**Point defects in crystals that contain nitrogen and their distance to the site's neighbours and maximum gap near the Fermi level**

Below are the distance to the site's neighbours and maximum gap near the Fermi level of 10 point defects in crystals that contain nitrogen. All values come from PBEsol calculations run in VASP 6.6.1.

| crystal | crystal structure | defect | mean distance to neighbours (Å) | max. gap near the Fermi level (eV) |
|---|---|---|---|---|
| Sn3N4 | P6_3/m | Al-doped, cell of 28 atoms | 1.889 | 0.56 |
| GaB2N3 | Imm2 | C-doped, cell of 30 atoms | 1.625 | 2.55 |
| GaAlN2 | P3m1 | Ge-doped, cell of 48 atoms | 1.942 | 2.25 |
| Ga5InN6 | R3 | Si-doped, cell of 24 atoms | 1.778 | 1.31 |
| Ga3AlN4 | Pm | Pb-doped, cell of 32 atoms | 2.259 | 1.32 |
| Si3N4 | I-43d | 16.7% In | 2.023 | 3.00 |
| YGaN2 | P-4m2 | Ca-doped, cell of 32 atoms | 2.283 | 0.49 |
| ZnSiN2 | R3m | 25% B | 1.446 | 1.38 |
| Si3Ge3N8 | P31c | Sb-doped, cell of 28 atoms | 2.042 | 1.43 |
| Al5BN6 | R3 | In-doped, cell of 48 atoms | 2.117 | 3.78 |

Across these crystals, distance to the site's neighbours does not follow maximum gap near the Fermi level in any obvious way.